Results for sheets that contain selenium: interlayer binding energy, minimum direct gap, mean nearest-neighbour distance and layer spacing

We calculate the interlayer binding energy, minimum direct gap, mean nearest-neighbour distance and layer spacing of 8 sheets that contain selenium with LDA in GPAW 26.7.0, and the table below gives the results.

| crystal | form | binding energy of the two layers (J/m²) | minimum direct gap (eV) | mean nearest-neighbour distance (Å) | layer spacing (Å) |
|---|---|---|---|---|---|
| WSeS | turned 180°, S over W | 0.2121 | 1.3 | 2.4269 | 6.23 |
| GaSe | turned 180°, Se over Se | 0.0665 | 1.8 | 2.4284 | 8.59 |
| MoSe2 | turned 180°, Se over Mo | 0.2250 | 1.6 | 2.4989 | 6.36 |
| GeSe | turned 180°, Ge over a hollow | 0.2161 | 1.7 | 2.5189 | 4.17 |
| GaInSe2 | turned 180°, Se over In | 0.1542 | 1.2 | 2.5291 | 8.07 |
| HfSeS | turned 180°, Se over Hf | 0.1700 | 1.4 | 2.5516 | 5.95 |
| BiAsTeSe2 | turned 180°, Te over Bi | 0.2661 | 0.5 | 2.8013 | 9.52 |
| Bi2Te2Se | parallel, Te over Bi | 0.2235 | 0.6 | 3.0145 | 10.12 |

In most cases, a larger mean nearest-neighbour distance goes with a smaller minimum direct gap. The tendency does not hold for GeSe and WSeS. Although GeSe has the larger mean nearest-neighbour distance of the two, 2.5189 Å against 2.4269 Å, its minimum direct gap of 1.7 eV is larger than the 1.3 eV of WSeS. The mean nearest-neighbour distance is largest for Bi2Te2Se, at 3.0145 Å, and smallest for WSeS, at 2.4269 Å.